The following table holds the band gaps of 9 crystals that contain aluminium. The values come from calculations in VASP 6.6.1 with optB86b-vdW. All calculations start from structures relaxed earlier with HSE06. The mean atomic mass is taken from the formula, not calculated.

```
crystal     structure  mean atomic mass (u)  band gap (eV)
AlCu2BS4          I-4                  36.6            1.9
AlAgO2           R-3m                  41.7            1.6
AlAgSe2         I-42d                  73.2            1.2
AlAgTe2         I-42d                  97.5            1.1
AlGaAg2O4        R-3m                  47.1            1.1
Zn2AlCuTe4      I-42m                  91.5            1.0
Zn2AlCuTe4        I-4                  91.5            1.0
Zn2AlCuTe4       Aem2                  91.5            0.8
Zn2AlCuTe4       Ama2                  91.5            0.6
```

Of all entries, AlCu2BS4 has the largest band gap (1.9 eV) and Zn2AlCuTe4 (Ama2) the smallest band gap (0.6 eV). In most cases, a larger band gap goes with a lower mean atomic mass. AlAgTe2 and Zn2AlCuTe4 (Aem2) depart from this tendency. The band gap of AlAgTe2 is larger (1.1 eV against 0.8 eV), but its mean atomic mass is higher (97.5 u against 91.5 u). The mean band gap is 0.9 eV among the 5 crystals that contain tellurium and 1.4 eV among the others.